## Computed volume per atom and formation energy of selected crystals that contain gallium

For 9 crystals that contain gallium, the volume per atom and formation energy were calculated with SevenNet at the SevenNet-l3i5 level and are given in the table.

```
crystal       structure  volume per atom (Å³)  formation energy (eV/atom)
AlGa2In2Sb5          P1                32.397                     -0.1356
GaInAsP             R3m                25.128                     -0.2997
Y2Sc3GaN6          P3m1                12.323                     -1.5084
AlGa2InSb3As         Cm                29.785                     -0.1736
AlGaInP3         C222_1                22.661                     -0.4222
GaGeSbS4          I-4m2                21.981                     -0.2093
Ga2InBiO6            R3                12.348                     -1.5418
GaInBi2O6         P-3m1                15.232                     -1.0676
GaInTe2          P4/mmm                29.067                     -0.2392
```

Crystals with a higher formation energy mostly also have a larger volume per atom. The trend is broken by GaGeSbS4 and GaInAsP. With -0.2093 eV/atom, GaGeSbS4 has a higher formation energy than GaInAsP with -0.2997 eV/atom, but the volume per atom of GaGeSbS4 (21.981 Å³) is smaller than that of GaInAsP (25.128 Å³). The formation energy is highest for AlGa2In2Sb5 (-0.1356 eV/atom) and lowest for Ga2InBiO6 (-1.5418 eV/atom). The calculations say nothing about whether all of these crystals can be made, and some of them exist only on paper.